### Overview of the calculated surface energy and band gap of films that contain lithium

The table lists the calculated surface energy and band gap of 10 films that contain lithium. All values were obtained with PBEsol in Quantum ESPRESSO 7.5.

```
crystal,crystal structure,film,surface energy (J/m²),band gap (eV)
CaLi2GeO4(100),I-42m,10.3 Å,1.0,3.60
Li3AlGa2O6(010),C2/m,4.3 Å,1.8,2.08
Li2TiO3(010),C2/c,12.8 Å,2.1,1.96
LiCdAg2(110),Heusler,4.6 Å,0.8,0.00
NaLiO4(110),P2/m,5.1 Å,0.2,0.00
Li4Mg(100),C2/m,13.7 Å,0.6,0.00
LiAu3(111),Cu3Au type,4.6 Å,0.9,0.00
Li5In4(11-20),P-3m1,7.1 Å,0.7,0.00
LiAg2Sn(110),Heusler,9.3 Å,0.7,0.00
Li2CrF6(100),P4_2/mnm,4.6 Å,0.8,0.00
```

In general, a higher surface energy is accompanied by a larger band gap. One deviation from the trend is found when Li2TiO3(010) is compared with CaLi2GeO4(100): with a higher surface energy (2.1 J/m² against 1.0 J/m²), Li2TiO3(010) nevertheless has a band gap that is smaller (1.96 eV against 3.60 eV). The highest surface energy in the table is found for Li2TiO3(010), at 2.1 J/m², and the lowest for NaLiO4(110), at 0.2 J/m².